## Calculated electronic permittivity and band gap of crystals that contain titanium

Listed below are 9 crystals that contain titanium with their electronic permittivity and band gap, as obtained from r2SCAN calculations in the unnamed code.

| crystal | structure | electronic relative permittivity | band gap (eV) |
|---|---|---|---|
| ZrTiCo2As2 | P-4m2 | 17.5 | 1.247 |
| Zr2TiZn3N6 | P31m | 8.6 | 2.048 |
| ZrTi3N4O2 | Amm2 | 7.1 | 1.061 |
| HfTiO4 | P4/mmm | 6.9 | 1.710 |
| BaTiO3 | cubic perovskite | 6.0 | 2.173 |
| SrCaTi2O6 | I-42m | 5.7 | 2.588 |
| TiSnO4 | I4_1md | 5.4 | 2.196 |
| BaTiO3 | R3m | 5.3 | 2.867 |
| Cs4TiGeCl12 | R-3m | 2.9 | 2.568 |

- Where the electronic permittivity is higher, the band gap is mostly smaller.
- Against the trend, ZrTiCo2As2, although its electronic permittivity (17.5) is higher than that of ZrTi3N4O2 (7.1), has a band gap of 1.247 eV, which is larger than the 1.061 eV of ZrTi3N4O2.
- Of all entries, ZrTiCo2As2 has the highest electronic permittivity, 17.5, and Cs4TiGeCl12 the lowest electronic permittivity, 2.9.
- Among the 3 crystals that contain zirconium, the electronic permittivity averages 11.1. The other crystals average 5.4.